Crystals that contain niobium, calculated densities of states near the Fermi level

Values of densities of states near the Fermi level for 9 crystals that contain niobium are given below. They were calculated with CP2K at the PBE level. The mean atomic mass needs no calculation. It is fixed by the formula.

```
crystal     structure  DOS within 0.2 eV of the Fermi level (states/eV per atom)  mean atomic mass (u)
TiNbNi2Si4       P2/m                                                       0.55                    46
NbCr3C4          Pmmm                                                       0.68                    37
Nb3ZnNi          I4mm                                                       0.70                    81
Nb2Cr2CN         P4mm                                                       0.42                    53
TaNbSe8          P422                                                       0.26                    91
NbBrN            Cmmm                                                       0.50                    62
Nb2CO           P-6m2                                                       0.13                    53
Ta2NbO6         P-3m1                                                       0.55                    61
NbCrSi          P-62m                                                       0.56                    58
```

No clear link between the mean atomic mass and the density of states near the Fermi level is seen here.